We calculated the effective hole mass, band gap, density and volume per atom of 6 crystals of space group P4/mmm with PBE in Quantum ESPRESSO. The table collects the results.

```
crystal    hole mass (mₑ)  band gap (eV)  density (g/cm³)  volume per atom (Å³)
Na2HCl                1.4           3.29              1.7                 20.15
Na2HI                 1.3           2.74              2.6                 28.25
La2MgTiO6             1.0           1.91              6.1                 12.24
La2ScAlO6             0.8           2.99              6.0                 12.33
CsRbH2                0.8           2.18              3.0                 30.69
LaLu2YO6              0.7           2.08              7.7                 14.59
```

- Crystals with a larger effective hole mass tend to have a lower density.
- La2MgTiO6 runs against this tendency: its effective hole mass is larger than that of CsRbH2 (1.0 mₑ vs. 0.8 mₑ), but its density is higher (6.1 g/cm³ vs. 3.0 g/cm³).
- Na2HCl has the largest effective hole mass in the table (1.4 mₑ), and LaLu2YO6 has the smallest effective hole mass (0.7 mₑ).
- For the 3 crystals that contain lanthanum, the mean effective hole mass is 0.8 mₑ, compared with 1.2 mₑ for the rest.